## On the density of states near the Fermi level and mean nearest-neighbour distance of films with (010) faces

The table below lists the density of states near the Fermi level and mean nearest-neighbour distance of 15 films with (010) faces. All values were calculated with PBEsol using VASP 6.6.1.

| crystal | crystal structure | film | DOS within 0.2 eV of the Fermi level (states/eV per atom) | mean nearest-neighbour distance (Å) |
|---|---|---|---|---|
| NaO2(010) | Pnnm | 5.6 Å | 1.18 | 1.672 |
| VRuO4(010) | P2_1/c | 9.5 Å | 0.64 | 1.853 |
| RuGeO4(010) | Cmmm | 9.5 Å | 0.59 | 1.892 |
| Ag3O4(010) | P2_1/c | 9.2 Å | 0.60 | 2.000 |
| Ta3Nb2C5(010) | Immm | 4.4 Å | 0.33 | 2.132 |
| ZnAsS(010) | Pnma | 5.5 Å | 0.37 | 2.327 |
| NiPdSiGe(010) | Pmc2_1 | 17.8 Å | 0.40 | 2.356 |
| IrRuGe2(010) | Pmn2_1 | 17.6 Å | 0.49 | 2.477 |
| TiSi2(010) | Fddd | 12.3 Å | 0.51 | 2.504 |
| ZrTiSi2(010) | P2_1/m | 3.7 Å | 0.73 | 2.519 |
| YTaSi2(010) | Pmc2_1 | 10.6 Å | 0.59 | 2.566 |
| TiAl3NiPt(010) | Amm2 | 5.8 Å | 0.62 | 2.582 |
| Ce2ZnCu3(010) | Cm | 8.8 Å | 2.09 | 2.593 |
| WMo2(010) | Fmmm | 11.1 Å | 0.76 | 2.657 |
| GaInSb2(010) | Cm | 11.4 Å | 0.42 | 2.871 |

No clear relation between the density of states near the Fermi level and the mean nearest-neighbour distance can be discerned in this table.